The values in the table are not measured but calculated: lattice parameter c and volume per atom for 7 crystals of space group P31c, obtained with PET-MAD-S 1.6 in UPET.

```
crystal	c (Å)	volume per atom (Å³)
Si3N4	5.62	10.434
Ge3N4	5.94	12.361
Sn3N4	6.58	16.985
Ge3P4	7.18	21.994
Si3As4	7.32	23.318
Ge3As4	7.48	24.980
Ge3Sb4	8.00	31.401
```

The volume per atom ranges from 10.434 Å³ for Si3N4 up to 31.401 Å³ for Ge3Sb4. Sorting the crystals by lattice parameter c gives exactly the same order as sorting them by volume per atom, without exception. Averaged over the 3 crystals that contain nitrogen, the volume per atom is 13.260 Å³, against 25.423 Å³ for the remaining crystals.